## Crystals that contain selenium: density, band gap and mean nearest-neighbour distance

This table gives calculated density, band gap and mean nearest-neighbour distance for 7 crystals that contain selenium. The method is PBE, and the calculations were done in SIESTA 5.4.2.

```
crystal     structure  density (g/cm³)  band gap (eV)  mean nearest-neighbour distance (Å)
Sr2SeSO6           Pm              4.1           3.47                                1.869
Li3PSe2S2        Fmm2              2.6           2.27                                2.280
BaHgSe2          R-3m              4.5           1.71                                2.697
Zr3HfSe8        I-42m              6.1           0.57                                2.659
LiSbSe2      I4_1/amd              4.9           0.00                                2.878
Zn4PtTe4Se       P4mm              6.9           0.00                                2.735
CoSe2            Pa-3              7.2           0.00                                2.415
```

The density mostly runs against the band gap. A larger band gap usually comes with a lower density. Not every crystal fits. Sr2SeSO6 has the larger band gap (3.47 eV, against 2.27 eV for Li3PSe2S2) but the higher density (4.1 g/cm³, against 2.6 g/cm³).

Band gaps calculated with PBE are usually smaller than measured ones.